Point defects in crystals that contain selenium: calculated substitution energy and change in volume per atom

The table below lists the substitution energy and change in volume per atom of 13 point defects in crystals that contain selenium, all calculated with PBEsol in VASP 6.6.1.

```
crystal      crystal structure                                                                defect  substitution energy (eV)  change in volume (%)
In4SeS3                     Pm                                            Bi-doped, cell of 32 atoms                       2.4                 1.111
Cd5TeSe4                  Imm2                                            Bi-doped, cell of 30 atoms                       1.9                 1.729
ZnBe3SeO3                   Pm                                            In-doped, cell of 32 atoms                       1.4                 3.489
Ga3AgAs2Se2              P-4m2                                            Pb-doped, cell of 32 atoms                       1.4                 2.409
Mg2Zn2SeS3                P3m1  Br-doped, +1.6% biaxial strain in the (0001) plane, cell of 32 atoms                       1.4                 1.068
Mg2Zn4Se3S3               P3m1                                            Ga-doped, cell of 36 atoms                       1.3                 1.214
Ag2Se               P2_12_12_1                                            As-doped, cell of 24 atoms                       0.9                -0.670
Se                          C2   As-doped, +2% biaxial strain in the (11-20) plane, cell of 24 atoms                       0.3                 0.403
ZnCd5Te5Se                P3m1                                            Br-doped, cell of 36 atoms                       0.3                 0.448
Sb2TeSeS                   P-1                                            Br-doped, cell of 30 atoms                      -0.1                 1.054
ZnHgSeS                   Pmm2                                            In-doped, cell of 32 atoms                      -0.1                 1.127
OsSe2                     Pa-3                                             S-doped, cell of 24 atoms                      -0.2                -0.956
Ca6Pb2SeN                Fm-3m                                             S-doped, cell of 40 atoms                      -0.7                -1.027
```

Of the crystals listed, In-doped ZnBe3SeO3 has the largest change in volume per atom (3.489 %), while the smallest change in volume per atom belongs to S-doped Ca6Pb2SeN (-1.027 %). In these crystals, a larger change in volume per atom generally goes along with a higher substitution energy.

Comparing In-doped ZnHgSeS with As-doped Ag2Se shows a departure from the tendency: In-doped ZnHgSeS has the larger change in volume per atom (1.127 % versus -0.670 %) but the lower substitution energy (-0.1 eV versus 0.9 eV). Likewise, In-doped ZnBe3SeO3 does not follow the tendency when set beside Bi-doped In4SeS3. Its change in volume per atom of 3.489 % is larger than the 1.111 % of Bi-doped In4SeS3, while its substitution energy, at 1.4 eV, is lower than the 2.4 eV of Bi-doped In4SeS3.

Only neutral defects are treated, and their energies are taken relative to the pure elements with which atoms are exchanged.